# Point defects in crystals that contain aluminium and their maximum gap near the Fermi level and maximum shift of a host atom

The calculations used r2SCAN in VASP and cover 14 point defects in crystals that contain aluminium. For each, the table gives the maximum gap near the Fermi level and maximum shift of a host atom.

```
crystal,crystal structure,defect,max. gap near the Fermi level (eV),max. shift of a host atom (Å)
Sc4AlN5,I4/m,"N vacancy (next to 1 Al and 5 Sc), cell of 29 atoms",0.37,0.11
Sc3AlN4,R-3m,"N vacancy (next to 3 Al and 3 Sc), cell of 31 atoms",0.41,0.10
AlIn4As5,Cm,"As vacancy (site 1 of 5), cell of 29 atoms",0.63,0.71
Sc2AlIn2N5,C2/m,"N vacancy (next to 2 In and 4 Sc), cell of 29 atoms",0.75,0.15
AlGa2Sb3,Imm2,"Ga-on-Al antisite, cell of 30 atoms",0.76,0.01
Al5InAs5P,Cm,"As vacancy (site 1 of 5), cell of 35 atoms",0.79,0.74
Al3Ga2P5,Cm,"P vacancy (site 4 of 5), cell of 29 atoms",1.18,0.25
ScAl2Ga3N6,Cm,"Al vacancy (site 1 of 2), cell of 35 atoms",1.65,0.27
Al6SbAs4P,C222,"H interstitial, cell of 25 atoms",1.66,0.42
Al5InN6,R3,"Al vacancy (site 1 of 3), cell of 23 atoms",1.76,0.36
Zn2AlGa3O8,R-3m,"O vacancy (next to 1 Al, 2 Ga and 1 Zn), cell of 27 atoms",2.07,0.33
GaAlN2,P3m1,"N vacancy (next to 1 Al and 3 Ga), cell of 31 atoms",2.10,0.09
Al2GaInO6,Cm,"O vacancy (next to 2 Ga and 1 In), cell of 29 atoms",2.55,0.53
Al2SiO5,Pnnm,"O vacancy (site 1 of 4), cell of 31 atoms",4.63,0.26
```

The maximum gap near the Fermi level does not follow the maximum shift of a host atom in any clear way here. The largest maximum shift of a host atom in the table belongs to the As vacancy in Al5InAs5P, at 0.74 Å, and the smallest maximum shift of a host atom to the Ga-on-Al antisite in AlGa2Sb3, at 0.01 Å. The 3 crystals that contain arsenic have a mean maximum shift of a host atom of 0.62 Å, compared with 0.22 Å for the others.